Overview of distance to the site's neighbours and change in volume per atom in point defects in crystals that contain tin

The table lists the distance to the site's neighbours and change in volume per atom of 10 point defects in crystals that contain tin, calculated with CHGNet 0.3.0+D3(BJ) in the chgnet package.

```
crystal   crystal structure                                           defect  mean distance to neighbours (Å)  change in volume (%)
Sn4Se3S5               P3m1                                           25% Bi                             2.90                 1.848
TiSnS4                P-3m1                                         6.25% Cl                             2.75                 1.139
SiSn                   P3m1                                         16.7% Al                             2.66                 0.869
PtSn3S8                C2/m                       Sb-doped, cell of 24 atoms                             2.66                 0.633
SrSnS3                 Pnma                                         12.5% In                             2.63                 0.009
Sn3Se4S2              P-3m1                        P-doped, cell of 36 atoms                             2.59                -0.237
Ge3Sn3N8                 Pm                       Al-doped, cell of 28 atoms                             1.88                -0.680
ZnSnSe2                 R3m                                           25% Al                             2.36                -0.963
SnSeS                  C2/m                                         8.33% Nb                             2.55                -0.973
SnS2              CdI2 type  25% P, −1.6% biaxial strain in the (0001) plane                             2.58                -1.235
```

Of the crystals in the table, Sn4Se3S5 with 25% Bi has the largest distance to the site's neighbours, at 2.90 Å, and Al-doped Ge3Sn3N8 has the smallest distance to the site's neighbours, at 1.88 Å. Crystals with a larger change in volume per atom tend to have a larger distance to the site's neighbours as well, though not without exception. One exception is Al-doped Ge3Sn3N8 compared with SnS2 with 25% P. Its change in volume per atom of -0.680 % exceeds the -1.235 % of SnS2 with 25% P, while its distance to the site's neighbours of 1.88 Å is smaller than the 2.58 Å of SnS2 with 25% P. Averaged over the 7 crystals that contain sulfur, the distance to the site's neighbours is 2.67 Å. For the rest of the table the mean is 2.30 Å.